We calculated the degree of spin polarisation near the Fermi level, net spin moment per atom and density of states near the Fermi level of 16 crystals of space group P4/mmm with PBE in CP2K, and the results are listed below. We did not calculate the mean atomic mass. It is simply worked out from the chemical formula.

```
crystal,mean atomic mass (u),degree of spin polarisation (%),net moment per atom (μB),DOS within 0.2 eV of the Fermi level (states/eV per atom)
Ba2ZrVO6,51.3,99.9,0.1,0.26
Ba2TaRuO6,65.3,36.2,0.1,0.27
Al2CoAg,55.2,37.2,0.2,0.46
CsYV2O6,42.0,94.9,0.2,0.39
VPbSeO2,73.8,90.5,0.2,0.35
Co6WMo,79.2,18.4,0.2,0.61
CsLiCoF4,39.3,100.0,0.4,0.66
Sr2CrAgO4,49.9,78.8,0.5,0.27
Zn2FePd,73.3,44.3,0.6,0.46
Mn3NiN,47.5,55.1,1.0,0.75
MnFePd6,93.7,12.2,1.1,0.76
ZnFeCo2,59.8,53.9,1.3,0.83
FePd,81.1,58.8,1.7,0.71
FeCo3,58.2,69.6,1.9,1.00
Fe5Co4Pd,62.1,53.3,2.2,0.61
MnFeCo2,57.2,62.8,2.3,0.50
```

The density of states near the Fermi level and the net spin moment per atom mostly go up together in this table: a higher density of states near the Fermi level usually comes with a larger net spin moment per atom. Not all crystals follow this pattern. The density of states near the Fermi level is higher for Mn3NiN (0.75 states/eV per atom) than for MnFeCo2 (0.50 states/eV per atom), whereas the net spin moment per atom of Mn3NiN (1.0 μB) is smaller than that of MnFeCo2 (2.3 μB). MnFePd6 is a further exception. Its density of states near the Fermi level is higher than that of Fe5Co4Pd (0.76 states/eV per atom against 0.61 states/eV per atom), yet its net spin moment per atom is smaller than that of Fe5Co4Pd (1.1 μB against 2.2 μB).

A calculation of this kind cannot tell us whether a crystal can be made, and some of the crystals listed here exist only on paper.